### Point defects in crystals that contain nickel: defect formation energy and maximum shift of a host atom

We start from a table of 15 point defects in crystals that contain nickel. The columns give the defect formation energy and maximum shift of a host atom, which were obtained from PBEsol calculations run in VASP.

```
crystal      crystal structure                                                             defect  defect formation energy (eV)  max. shift of a host atom (Å)
Ni3PtSi4                    R3  Pt-on-Si antisite (next to 6 Ni, 1 Pt and 6 Si), cell of 32 atoms                         -1.78                          0.254
AlNi                 CsCl type                                Ni-on-Al antisite, cell of 32 atoms                         -0.34                          0.057
Sc2Ni2SnTe                 R3m                                   H interstitial, cell of 25 atoms                          0.38                          0.089
NiSi                      Pmmn                                       Si vacancy, cell of 31 atoms                          0.39                          0.131
Co2NiS4                 spinel                                  Co interstitial, cell of 29 atoms                          0.45                          0.259
BaNiSe2                   R-3m                                       Ni vacancy, cell of 31 atoms                          0.81                          0.196
NiCuSe2                   P3m1                  Se-on-Cu antisite (site 1 of 3), cell of 36 atoms                          0.92                          0.381
NiIrAs                  P4/nmm                                Ir-on-Ni antisite, cell of 24 atoms                          1.32                          0.074
NiO                       R-3m                                   F interstitial, cell of 29 atoms                          1.50                          1.065
NiPdGe                  P4/nmm                                       Pd vacancy, cell of 23 atoms                          1.56                          0.099
YNiSb             half-Heusler                                  Ne interstitial, cell of 25 atoms                          2.08                          0.081
TlNi2S2                 I4/mmm                                 Ni-on-S antisite, cell of 25 atoms                          2.31                          0.486
CeNiAs                P6_3/mmc                                       Ce vacancy, cell of 23 atoms                          3.63                          0.073
Hf4Ni4Si3Pb              P-43m                  Ni-on-Hf antisite (site 2 of 2), cell of 24 atoms                          3.94                          0.122
ScNiSb            half-Heusler                                  Sb interstitial, cell of 25 atoms                          5.24                          0.216
```

The defect formation energy and the maximum shift of a host atom do not seem to follow each other here in any clear way. Of all the crystals listed, the Sb interstitial in ScNiSb has the highest defect formation energy, 5.24 eV, while the Pt-on-Si antisite in Ni3PtSi4 has the lowest, -1.78 eV.